Computed effective electron mass, band gap and effective hole mass of crystals of space group Pnma

For 11 crystals of space group Pnma I calculated the effective electron mass, band gap and effective hole mass with PBE, running the calculations in VASP. The results are in the table that follows. The column for mean atomic mass needs no calculation. It follows from the formula of each crystal.

| crystal | mean atomic mass (u) | electron mass (mₑ) | band gap (eV) | hole mass (mₑ) |
|---|---|---|---|---|
| CaSO3 | 24 | 1.35 | 4.39 | 2.6 |
| ZrPbS3 | 79 | 0.85 | 1.35 | 0.9 |
| BeAl2O4 | 18 | 0.41 | 6.11 | 1.1 |
| Mg2SiO4 | 20 | 0.40 | 4.66 | 2.2 |
| Sr2ZnS3 | 56 | 0.37 | 2.43 | 0.6 |
| ZnTeO4 | 43 | 0.36 | 1.08 | 2.1 |
| Al2O3 | 20 | 0.35 | 4.32 | 1.2 |
| In2SiO5 | 42 | 0.30 | 2.01 | 3.8 |
| PbAs2S4 | 69 | 0.27 | 0.80 | 0.9 |
| SrCaGe | 67 | 0.23 | 0.45 | 0.4 |
| SrCaSn | 82 | 0.21 | 0.31 | 0.4 |

Crystals with a larger band gap mostly have a larger effective electron mass as well. Compare Al2O3 with ZrPbS3. Although Al2O3 has the larger band gap, 4.32 eV against 1.35 eV, its effective electron mass of 0.35 mₑ is smaller than that of ZrPbS3, 0.85 mₑ.